**Computed change in volume per atom and distance to the site's neighbours for point defects in crystals that contain silicon**

The table lists the calculated change in volume per atom and distance to the site's neighbours of 14 point defects in crystals that contain silicon, obtained at the PET-OMat-S level with UPET.

```
crystal     crystal structure                                           defect  change in volume (%)  mean distance to neighbours (Å)
SiGe2Sn                 P-4m2                                           25% Ga                  −2.9                           2.4895
CaIn2Si2                 P4mm                                           25% Mg                  −2.2                           3.0380
WMoSi4                   Imma                                         16.7% Mn                  −1.1                           2.5836
SiGe                 wurtzite                        P-doped, cell of 36 atoms                  −0.7                           2.3710
HfNbSiGeO8              I-4m2                                          4.17% N                  −0.5                           1.6966
Si                   I4_1/amd                       Mn-doped, cell of 32 atoms                  −0.1                           2.4981
LaPd2Si2               I4/mmm  10% Al, +1.5% biaxial strain in the (001) plane                   0.4                           2.5534
WSiGe                    C2/m                       Al-doped, cell of 36 atoms                   0.4                           2.7053
Ge2SiN4                   R3m                       Al-doped, cell of 28 atoms                   0.5                           1.8934
ZnSiN2                   P3m1                                           25% Ag                   2.4                           2.1628
SiGeO4                   Cmmm                        V-doped, cell of 24 atoms                   3.3                           1.9317
Ti3TaSi4                 Pmmm                                           25% As                   3.4                           2.8456
NiSi2                fluorite                                         12.5% Zn                   3.4                           2.4720
SiGe3                    C2/m                                         8.33% Bi                   5.5                           2.7244
```

Across these crystals, the change in volume per atom and the distance to the site's neighbours appeared to vary independently. The 7 crystals that contain germanium had a mean distance to the site's neighbours of 2.2588 Å, the rest one of 2.5934 Å.